Here we compare 8 selenium-doped crystals that contain oxygen by their substitution energy, distance to the site's neighbours, change in volume per atom and gap between filled and empty levels. The values are not measured but calculated, with r2SCAN+rVV10 in the unnamed plane-wave code.

| crystal | crystal structure | defect | substitution energy (eV) | mean distance to neighbours (Å) | change in volume (%) | gap between filled and empty levels (eV) |
|---|---|---|---|---|---|---|
| PbO2 | Pa-3 | Se-doped, cell of 24 atoms | 3.24 | 2.5983 | 5.2 | 0.000 |
| CaV2O6 | C2/m | Se-doped, cell of 54 atoms | 3.40 | 2.1873 | 4.6 | 1.902 |
| Y3BiO3 | C2/m | Se-doped, cell of 28 atoms | 3.61 | 2.7446 | 4.3 | 0.430 |
| ScVO4 | I4_1/amd | Se-doped, cell of 36 atoms | 5.06 | 2.1820 | 4.1 | 1.986 |
| Sc2O3 | C2/m | Se-doped, cell of 45 atoms | 5.77 | 2.5074 | 3.3 | 2.953 |
| LiNbO3 | R3c | Se-doped, cell of 40 atoms | 7.57 | 2.4360 | 2.5 | 0.000 |
| PbTiO3 | P4mm | Se-doped, cell of 40 atoms | 8.60 | 2.0179 | 3.6 | 2.388 |
| SrTiO3 | I4/mcm | Se-doped, cell of 40 atoms | 9.60 | 2.0010 | 0.9 | 1.153 |

The change in volume per atom ranges from 0.9 % for Se-doped SrTiO3 to 5.2 % for Se-doped PbO2. As a rule, though not always, the crystals whose change in volume per atom is larger are those whose substitution energy is lower. An exception is Se-doped PbTiO3: its change in volume per atom is larger than that of Se-doped Sc2O3 (3.6 % against 3.3 %), yet its substitution energy is higher (8.60 eV against 5.77 eV). All defects considered here are neutral. Their energies are given for atoms exchanged with the pure elements.